The calculated distance to the site's neighbours and density of states near the Fermi level of a set of point defects in crystals that contain phosphorus

For each of 13 point defects in crystals that contain phosphorus, the table gives the distance to the site's neighbours and density of states near the Fermi level, computed with PBEsol using the VASP code.

| crystal | crystal structure | defect | mean distance to neighbours (Å) | DOS within 0.4 eV of the Fermi level (states/eV per atom) |
|---|---|---|---|---|
| AgAsPI | Pmm2 | S-doped, cell of 32 atoms | 1.9833 | 0.310 |
| KNi2Sb2P2 | Immm | 12.5% Al | 2.3786 | 0.377 |
| Al4PN3 | P3m1 | Se-doped, cell of 32 atoms | 2.4459 | 0.128 |
| Nb4AsP3 | C2 | 8.33% O | 2.4595 | 0.286 |
| GaInSbP | P3m1 | 25% Si | 2.4666 | 0.166 |
| AlIn2P3 | P-3m1 | Ga-doped, cell of 24 atoms | 2.5751 | 0.416 |
| Nb2AsP | Imm2 | 11.1% Si | 2.5753 | 0.304 |
| Nb2PC | P6_3/mmc | S-doped, cell of 32 atoms | 2.5755 | 0.362 |
| Fe2P | P-62m | 5.56% Ni | 2.6593 | 0.941 |
| TaNbAsP | Imm2 | 11.1% Sn | 2.6904 | 0.264 |
| In2SbP | P3m1 | Sn-doped, cell of 36 atoms | 2.7110 | 0.121 |
| SnP | rock salt | Si-doped, cell of 32 atoms | 2.7557 | 0.332 |
| LiLaSnP2 | Pmmm | 16.7% Hf | 2.8714 | 0.324 |

Of all the crystals here, LiLaSnP2 with 16.7% Hf has the largest distance to the site's neighbours, at 2.8714 Å, and S-doped AgAsPI the smallest distance to the site's neighbours, at 1.9833 Å. There is no obvious pattern linking the distance to the site's neighbours to the density of states near the Fermi level in this set. A similar distance to the site's neighbours need not mean a similar density of states near the Fermi level. Fe2P with 5.56% Ni and TaNbAsP with 11.1% Sn are all but level on distance to the site's neighbours, at 2.6593 Å and 2.6904 Å, but their density of states near the Fermi level comes to 0.941 states/eV per atom and 0.264 states/eV per atom respectively.